**Films with (010) faces compared by density of states near the Fermi level and surface energy**

Here we collect the density of states near the Fermi level and surface energy of 8 films with (010) faces. Every value was calculated with PBE, using VASP.

```
crystal        crystal structure    film  DOS within 0.2 eV of the Fermi level (states/eV per atom)  surface energy (J/m²)
Li2Au3Sn(010)               C2/m   4.2 Å                                                        0.3                   0.62
PtGe2(010)                  Pnnm  12.6 Å                                                        0.4                   1.01
AlNiCu(010)                 Imm2   5.0 Å                                                        0.5                   1.83
TiVSi4(010)               P2_1/m   7.1 Å                                                        0.5                   1.48
TiTaGe2(010)                Amm2   9.1 Å                                                        0.8                   1.57
TaW(010)                    Cmmm  13.8 Å                                                        0.9                   2.73
NbW2Mo2(010)                  Cm   6.8 Å                                                        1.0                   3.01
VMoGe4(010)               P2_1/m   3.4 Å                                                        1.3                   1.49
```

Of all the crystals in the table, VMoGe4(010) has the highest density of states near the Fermi level at 1.3 states/eV per atom, while Li2Au3Sn(010) has the lowest density of states near the Fermi level at 0.3 states/eV per atom. If you sort the crystals by density of states near the Fermi level, the surface energy generally climbs along with it, if not at every single step. Not all crystals follow this pattern. The density of states near the Fermi level is higher for VMoGe4(010) (1.3 states/eV per atom) than for AlNiCu(010) (0.5 states/eV per atom), whereas the surface energy of VMoGe4(010) (1.49 J/m²) is lower than that of AlNiCu(010) (1.83 J/m²).